For 6 crystals of space group Pmmm that contain selenium, the lattice parameter c and formation energy were obtained from rev-vdW-DF2 calculations carried out in VASP, and the results are compiled below.

| crystal | c (Å) | formation energy (eV/atom) |
|---|---|---|
| Cu2SeBr2 | 9.376 | -0.2581 |
| Pb8Se7S | 12.318 | -0.5793 |
| Pb2TeSe | 13.434 | -0.4780 |
| Cu2SeCl2 | 9.169 | -0.3425 |
| Cd3SnTeSe3 | 11.556 | -0.4000 |
| Cu2SeI2 | 9.807 | -0.1731 |

Among the crystals listed, Cu2SeI2 exhibits the highest formation energy, at -0.1731 eV/atom, while Pb8Se7S exhibits the lowest, at -0.5793 eV/atom. A higher formation energy is generally accompanied by a smaller lattice parameter c, although the trend is not strict. One counterexample is found in Cu2SeI2, whose formation energy is higher than that of Cu2SeCl2 (-0.1731 eV/atom against -0.3425 eV/atom) while its lattice parameter c is larger (9.807 Å against 9.169 Å). Averaged over the 3 crystals that contain copper, the formation energy amounts to -0.2579 eV/atom. The average over the rest of the table is -0.4858 eV/atom.